**Results for crystals of space group Cmcm: volume per atom, maximum atomic spin moment, band gap on the k-point mesh and formation energy**

Calculated quantities: volume per atom, maximum atomic spin moment, band gap on the k-point mesh and formation energy. Set: 13 crystals of space group Cmcm. Method: PBE+U. Program: VASP. Gaps under 0.1 eV are given as zero.

| crystal | volume per atom (Å³) | max. spin moment of an atom (μB) | gap on the k-point mesh (eV) | formation energy (eV/atom) |
|---|---|---|---|---|
| LiGdF4 | 13.2 | 6.8 | 7.2 | -3.992 |
| CrInNi2O5 | 12.4 | 3.1 | 0.8 | -1.508 |
| GaTlNi2O5 | 12.6 | 1.8 | 0.5 | -1.397 |
| Rb3Co2O4 | 18.6 | 1.7 | 1.0 | -1.445 |
| KVZnF7 | 13.5 | 1.0 | 2.0 | -2.922 |
| Tl2NiF5 | 16.5 | 1.8 | 0.0 | -2.046 |
| Lu3CrPbO8 | 13.7 | 1.1 | 0.7 | -3.049 |
| GdAg3P3 | 21.2 | 6.9 | 0.0 | -0.182 |
| RbHfFeF7 | 15.3 | 3.8 | 4.4 | -3.540 |
| BaGdCuTe3 | 32.2 | 6.9 | 0.5 | -1.462 |
| GdIn4Au | 25.0 | 7.0 | 0.0 | -0.313 |
| K3CoNiO4 | 16.8 | 1.8 | 2.0 | -1.439 |
| EuMgF4 | 14.3 | 6.7 | 2.5 | -3.948 |

- A close match in formation energy between LiGdF4 and EuMgF4 (-3.992 eV/atom, -3.948 eV/atom) is accompanied by a clear difference in band gap on the k-point mesh (7.2 eV, 2.5 eV).
- Crystals with a higher formation energy mostly have a smaller band gap on the k-point mesh.
- K3CoNiO4 and Tl2NiF5 deviate from this tendency. K3CoNiO4 has the higher formation energy of the two (-1.439 eV/atom against -2.046 eV/atom), yet its band gap on the k-point mesh is larger than that of Tl2NiF5 (2.0 eV against 0.0 eV).
- Mean band gap on the k-point mesh: 3.2 eV for the 5 crystals that contain fluorine, 0.7 eV for the remaining crystals.